### Computed Fermi velocity and net spin moment per atom across crystals of space group P-6m2

Using VASP with rSCAN, we obtained the Fermi velocity and net spin moment per atom of 11 crystals of space group P-6m2, listed below. Structural relaxation was done separately, with PBE.

```
crystal  mean Fermi velocity (×10⁵ m/s)  net moment per atom (μB)
CoAg3                             6.400                       0.5
Mn2CoPd                           6.131                       2.4
CoCu3                             5.539                       0.5
CoRhRu2                           4.176                       0.4
Co3Rh                             3.671                       1.6
CoRu2Mo                           3.632                       0.5
Co3Pd                             3.549                       1.5
CoNiRu2                           3.499                       0.2
CoNi2Pd                           3.180                       0.9
Fe2CoPd                           2.614                       2.0
Fe2TeSe                           1.583                       0.0
```

We find no clear connection between the net spin moment per atom and the Fermi velocity in this set. CoAg3 shows the highest Fermi velocity in the table, at 6.400 ×10⁵ m/s, while Fe2TeSe shows the lowest, at 1.583 ×10⁵ m/s.